In this example, Quantum ESPRESSO 7.5 and PBEsol were used to calculate the formation energy, mean nearest-neighbour distance, density and density of states near the Fermi level for 7 crystals that contain ruthenium, and the results are collected in the table below.

\begin{tabular}{lrrrr}
\hline
crystal & formation energy (eV/atom) & mean nearest-neighbour distance (Å) & density (g/cm³) & DOS within 0.2 eV of the Fermi level (states/eV per atom) \\
\hline
In2Ru (Fddd) & 0.03 & 2.7732 & 10.2 & 0.1 \\
Al6CuRu2 (C2/m) & -0.47 & 2.5761 & 5.7 & 0.2 \\
MnRuP2 (Pmn2\_1) & -0.67 & 2.2905 & 7.5 & 0.6 \\
RuO2 (I4\_1/amd) & -0.92 & 1.9606 & 6.2 & 0.7 \\
NbRu (NiAs type) & 0.21 & 2.5968 & 9.3 & 0.8 \\
IrRu3 (Pmm2) & -0.05 & 2.6406 & 15.3 & 0.8 \\
NiRu2Mo (P-6m2) & 0.13 & 2.5808 & 11.2 & 1.3 \\
\hline
\end{tabular}

- A quick scan shows that the density ranges from 5.7 g/cm³ for Al6CuRu2 up to 15.3 g/cm³ for IrRu3.
- As a general pattern, the mean nearest-neighbour distance tends to be larger where the density is higher. Some crystals may not follow it.
- Not every pair follows it. Compare MnRuP2 and Al6CuRu2: the density of MnRuP2 is 7.5 g/cm³, that of Al6CuRu2 is 5.7 g/cm³, but for the mean nearest-neighbour distance we find 2.2905 Å for MnRuP2 and 2.5761 Å for Al6CuRu2, so the mean nearest-neighbour distance of MnRuP2 is smaller.